Formation energy, volume per atom and minimum direct gap for crystals that contain scandium

The table lists 15 crystals that contain scandium with their formation energy, volume per atom and minimum direct gap, calculated with PBEsol in VASP 6.6.1.

| crystal | formation energy (eV/atom) | volume per atom (Å³) | minimum direct gap (eV) |
|---|---|---|---|
| LuScSi2O7 (C2/c) | -3.278 | 12.05 | 4.540 |
| La2ScAlO6 (R-3) | -3.529 | 11.90 | 4.429 |
| Sc2Ge2O7 (C2/m) | -2.640 | 12.45 | 4.399 |
| Sc2O3 (Ia-3) | -3.665 | 11.79 | 3.840 |
| ScAlO3 (Imma) | -3.321 | 9.48 | 3.496 |
| NaScHf2O6 (Pmm2) | -3.176 | 13.39 | 3.442 |
| Sr2ScTaO6 (C2/c) | -3.316 | 12.99 | 3.421 |
| Ca2ScTaO6 (Pmm2) | -3.174 | 13.04 | 2.936 |
| YSc2B3N6 (C2) | -1.103 | 12.74 | 2.280 |
| ScSbO4 (I4_1/amd) | -2.166 | 12.97 | 2.133 |
| Sc3AlIn2N6 (P31m) | -1.136 | 13.78 | 1.909 |
| ScAgSeS (Cc) | -1.013 | 24.84 | 1.907 |
| ScInAg2S4 (P2/m) | -0.775 | 22.94 | 1.323 |
| ScTlTe2 (I4/mcm) | -0.719 | 31.72 | 0.925 |
| ScIn3Cu4O8 (P2/m) | -1.489 | 13.44 | 0.713 |

- Of all entries, the minimum direct gap is largest for LuScSi2O7, at 4.540 eV, and smallest for ScIn3Cu4O8, at 0.713 eV.
- A tendency is seen for the volume per atom to be smaller in crystals whose minimum direct gap is larger.
- An exception is LuScSi2O7: its minimum direct gap is larger than that of ScAlO3 (4.540 eV against 3.496 eV), yet its volume per atom is larger (12.05 Å³ against 9.48 Å³).
- The tendency is also not followed by NaScHf2O6 when compared with YSc2B3N6. Although a larger minimum direct gap is recorded for NaScHf2O6 (3.442 eV, against 2.280 eV for YSc2B3N6), its volume per atom of 13.39 Å³ is larger than that of YSc2B3N6, which is 12.74 Å³.
- Mean minimum direct gap: 1.315 eV for the 3 crystals that contain indium, 3.146 eV for all others.